Survey of density, volume per atom and formation energy in crystals of space group I4/mmm

The table lists the density, volume per atom and formation energy of 15 crystals of space group I4/mmm, calculated with PET-OMat-S in UPET. The mean atomic mass follows directly from each formula and is not a calculated quantity.

| crystal | density (g/cm³) | volume per atom (Å³) | mean atomic mass (u) | formation energy (eV/atom) |
|---|---|---|---|---|
| Ni5B | 8.115 | 10.38 | 51 | 0.0589 |
| FeNi2 | 8.696 | 11.03 | 58 | −0.0524 |
| CrSi2 | 5.004 | 11.96 | 36 | −0.3657 |
| Cr2Ga | 7.628 | 12.61 | 58 | −0.0289 |
| Fe4Pt | 10.977 | 12.66 | 84 | −0.0610 |
| MoSi2 | 6.208 | 13.56 | 51 | −0.4886 |
| LaMn4Ga8 | 7.276 | 16.09 | 70 | −0.2657 |
| Ti2AlAg | 5.718 | 16.74 | 58 | −0.1702 |
| GdRu2Si2 | 8.134 | 16.97 | 83 | −0.8738 |
| TaNbGe | 10.918 | 17.57 | 115 | −0.3023 |
| BaCo2P2 | 5.841 | 18.03 | 63 | −0.8475 |
| SrPd2Ge2 | 7.206 | 20.54 | 89 | −0.7073 |
| EuGa4 | 6.830 | 20.95 | 86 | −0.4536 |
| Pb3Se2S | 7.726 | 29.07 | 135 | −0.5549 |
| Sn5Te4S | 6.008 | 31.40 | 114 | −0.2929 |

A higher mean atomic mass generally goes with a larger volume per atom. The trend does not hold for Fe4Pt against Ti2AlAg. Although Fe4Pt has a higher mean atomic mass, 84 u compared with 58 u, its volume per atom of 12.66 Å³ is smaller than the 16.74 Å³ of Ti2AlAg. The same holds for TaNbGe relative to EuGa4. At 115 u, its mean atomic mass is higher than the 86 u of EuGa4, yet its volume per atom, 17.57 Å³, is smaller than the 20.95 Å³ of EuGa4. At the two ends of the range in volume per atom stand Sn5Te4S, with 31.40 Å³, and Ni5B, with 10.38 Å³.